Debye temperature, shear modulus and Poisson's ratio of crystals of space group Cm that contain phosphorus: calculated values

Using the unnamed code with r2SCAN, I calculated the Debye temperature, shear modulus and Poisson's ratio of 13 crystals of space group Cm that contain phosphorus, and these are the values. Unlike the other columns, the mean atomic mass follows directly from the formula.

| crystal | mean atomic mass (u) | elastic Debye temperature (K) | shear modulus (GPa) | Poisson's ratio |
|---|---|---|---|---|
| Sc2AlBP4 | 31 | 369.94 | 23.7 | 0.37 |
| AgSi2P3 | 43 | 435.76 | 45.6 | 0.29 |
| CuAgSi4P6 | 39 | 488.33 | 53.2 | 0.27 |
| Al3In3SbAs4P | 73 | 305.30 | 34.8 | 0.27 |
| AlGaIn2P4 | 56 | 378.65 | 43.0 | 0.27 |
| W2PN3 | 73 | 579.64 | 168.1 | 0.26 |
| AlGaInP3 | 51 | 411.82 | 46.5 | 0.26 |
| GaInP2 | 62 | 365.19 | 43.9 | 0.26 |
| Al5Ga3As4P4 | 48 | 422.61 | 46.5 | 0.24 |
| Ga4SbAsP2 | 67 | 362.13 | 47.4 | 0.23 |
| AlB2SbAsP | 46 | 528.12 | 76.0 | 0.20 |
| Al2B4Sb2As3P | 50 | 506.20 | 74.8 | 0.20 |
| B4SbAsP2 | 38 | 736.60 | 133.2 | 0.14 |

The Debye temperature ranges from 305.30 K for Al3In3SbAs4P to 736.60 K for B4SbAsP2. Crystals with a higher Debye temperature mostly have a higher shear modulus as well. An exception to this tendency: AgSi2P3 has a Debye temperature of 435.76 K, above the 362.13 K of Ga4SbAsP2, but its shear modulus (45.6 GPa) is lower than that of Ga4SbAsP2 (47.4 GPa). Taking the 4 crystals that contain indium separately, I get a mean Debye temperature of 365.24 K. The other crystals average 492.15 K.